MACE calculations at the MACE-MPA-0 level gave the formation energy and transverse speed of sound of the 9 crystals of four elements listed here.

| crystal | structure | formation energy (eV/atom) | transverse speed of sound (km/s) |
|---|---|---|---|
| ScAlGa2N4 | P2/m | -0.77 | 4.2 |
| ScAl2Ga5O12 | R3 | -2.47 | 4.1 |
| Ba2TaSnO6 | Fm-3m | -2.69 | 2.9 |
| Zr2TiNiSi4 | Pm | -0.65 | 2.7 |
| Mn2CdReGe2 | Cccm | 0.14 | 2.5 |
| InBAsN | R3m | -0.05 | 2.0 |
| Cd2AgCCl | P4/mmm | 0.29 | 1.9 |
| Cu2HgSiSe4 | I-42m | -0.30 | 1.9 |
| NaAg3Ge2S6 | P1 | -0.38 | 1.6 |

Where the formation energy is higher, the transverse speed of sound is mostly lower. Mn2CdReGe2 runs against this: its formation energy is higher than that of NaAg3Ge2S6 (0.14 eV/atom against -0.38 eV/atom), but its transverse speed of sound is higher (2.5 km/s against 1.6 km/s). The tendency also fails for ScAlGa2N4 and Ba2TaSnO6. Although the formation energy of ScAlGa2N4 is higher (-0.77 eV/atom against -2.69 eV/atom), its transverse speed of sound is higher (4.2 km/s against 2.9 km/s for Ba2TaSnO6). The highest formation energy belongs to Cd2AgCCl, the lowest to Ba2TaSnO6.

Calculations of this kind do not show whether all of these crystals can be made, and some exist only on paper.